### The ionisation energy, electron affinity and minimum direct gap of sheets that contain chlorine

This table brings together 7 sheets that contain chlorine and their ionisation energy, electron affinity and minimum direct gap. The numbers come from LDA calculations run in PySCF 2.15.1. All calculations start from crystal structures relaxed with PBE+D3(BJ).

```
crystal              form  ionisation energy (eV)  electron affinity (eV)  minimum direct gap (eV)
LiGaCl4          3 layers                    8.07                   5.064                      3.1
Bi4AsTe4Cl   single layer                    5.05                   4.840                      0.5
Cd3HgBr3Cl5  single layer                    7.68                   5.040                      2.6
ZnCdCl4          2 layers                    8.13                   4.519                      3.6
CuCl             4 layers                    6.09                   3.971                      2.1
ZrNCl            2 layers                    6.99                   5.248                      2.1
CdCl2            5 layers                    8.16                   4.982                      3.2
```

The ionisation energy and the minimum direct gap mostly go up together in this table: a higher ionisation energy usually comes with a larger minimum direct gap. Not every crystal fits, though. CdCl2 has a higher ionisation energy than ZnCdCl4 (8.16 eV against 8.13 eV), yet a smaller minimum direct gap (3.2 eV against 3.6 eV). Looking down the minimum direct gap column, the largest value belongs to ZnCdCl4 (3.6 eV) and the smallest to Bi4AsTe4Cl (0.5 eV).